# A data brief on crystals of space group F-43m that contain cobalt: density, Fermi velocity and maximum atomic spin moment

Listed here are 7 crystals of space group F-43m that contain cobalt together with their density, Fermi velocity and maximum atomic spin moment. The values come from PBEsol calculations run in VASP.

```
crystal   density (g/cm³)  mean Fermi velocity (×10⁵ m/s)  max. spin moment of an atom (μB)
CoAg2Sn             10.19                             4.3                             0.900
TiCoNiRu             8.89                             1.6                             1.755
FeCoRuSi             8.70                             3.0                             2.794
AlCoCuIr            11.59                             2.7                             0.875
TaCoNiRu            12.63                             1.7                             1.567
Mn2CdCo              8.63                             1.5                             3.253
MnCoRuSi             8.61                             1.8                             2.887
```

In most cases, a crystal whose density is higher has a smaller maximum atomic spin moment. One exception is TaCoNiRu. Its density of 12.63 g/cm³ is higher than the 10.19 g/cm³ of CoAg2Sn, but its maximum atomic spin moment, 1.567 μB, is larger than that of CoAg2Sn, 0.900 μB. At 12.63 g/cm³, the density of TaCoNiRu is the highest in the set. At the other end is MnCoRuSi, with 8.61 g/cm³.